The following table summarizes the maximum zone-centre phonon frequency without LO shift and lattice parameter a of 7 crystals of the CsCl type, as calculated with CP2K 2026.2 at the PBEsol level.

| crystal | max. phonon at Γ, no LO shift (cm⁻¹) | a (Å) |
|---|---|---|
| CsK | 55.9 | 5.7189 |
| IrPb | 100.9 | 3.4007 |
| YIr | 151.4 | 3.3905 |
| NbW | 237.2 | 3.2072 |
| ZnAu | 146.4 | 3.1292 |
| ZnAg | 166.2 | 3.1232 |
| ZnCu | 217.4 | 2.9180 |

Crystals with a higher maximum zone-centre phonon frequency without LO shift tend to have a smaller lattice parameter a. A deviation is observed for NbW compared with ZnAg. Its maximum zone-centre phonon frequency without LO shift is higher (237.2 cm⁻¹ against 166.2 cm⁻¹), but its lattice parameter a (3.2072 Å) is larger than that of ZnAg (3.1232 Å). The smallest lattice parameter a is obtained for ZnCu, with 2.9180 Å, and the largest for CsK, with 5.7189 Å. The lattice parameter a rises consistently along the series ZnCu 2.9180 Å, ZnAg 3.1232 Å, ZnAu 3.1292 Å, in which one element is exchanged for the one below it in the same group.